### Computed elastic constant C11 and shear modulus for a set of crystals of space group P4/mmm

Using MACE 0.3.16 at the MACE-MPA-0 level, we calculated the elastic constant C11 and shear modulus of 10 crystals of space group P4/mmm. The results are tabulated below.

| crystal | C11 (GPa) | shear modulus (GPa) |
|---|---|---|
| Mg5ZnSe6 | 121 | 40.91 |
| V3Zn8Pt | 174 | 58.99 |
| RbLaPb2O6 | 198 | 55.05 |
| Mg2ZnCdO4 | 222 | 68.67 |
| KLaRu2O6 | 228 | 56.88 |
| CdFeCo2 | 229 | 68.35 |
| Ba2NbCoO6 | 237 | 58.93 |
| Ba2NbRuO6 | 256 | 70.66 |
| Ti6ZnAlC2 | 261 | 79.91 |
| ZrTaSiC | 326 | 99.47 |

In terms of shear modulus, the extremes are ZrTaSiC (99.47 GPa) and Mg5ZnSe6 (40.91 GPa). Sorting the table by elastic constant C11 shows the shear modulus generally increasing as well, with some exceptions. Ba2NbCoO6 and Mg2ZnCdO4 go against this tendency. Ba2NbCoO6 has the higher elastic constant C11 (237 GPa against 222 GPa), yet its shear modulus is lower (58.93 GPa against 68.67 GPa).